This brief records the mean nearest-neighbour distance and density calculated for 12 crystals of space group R-3m. All values came from r2SCAN calculations run in GPAW 26.7.0.

```
crystal   mean nearest-neighbour distance (Å)  density (g/cm³)
GaAlN2                                   2.06              5.8
K2CaC2O6                                 1.66              2.6
Cs2BrCl                                  3.55              3.5
LaCuO2                                   1.97              5.4
AlCu6Ir                                  2.49             10.1
GaIr                                     2.62             15.1
TaNb                                     2.84             12.3
ZnSnTe2                                  2.96              6.7
ScGaN2                                   2.17              5.7
LiIn                                     3.03              4.8
Hf8C5                                    2.27             12.4
NbVSi2                                   2.48              5.3
```

Across the table, the mean nearest-neighbour distance ranged from 1.66 Å for K2CaC2O6 to 3.55 Å for Cs2BrCl. In this set, the density did not follow the mean nearest-neighbour distance in any clear way.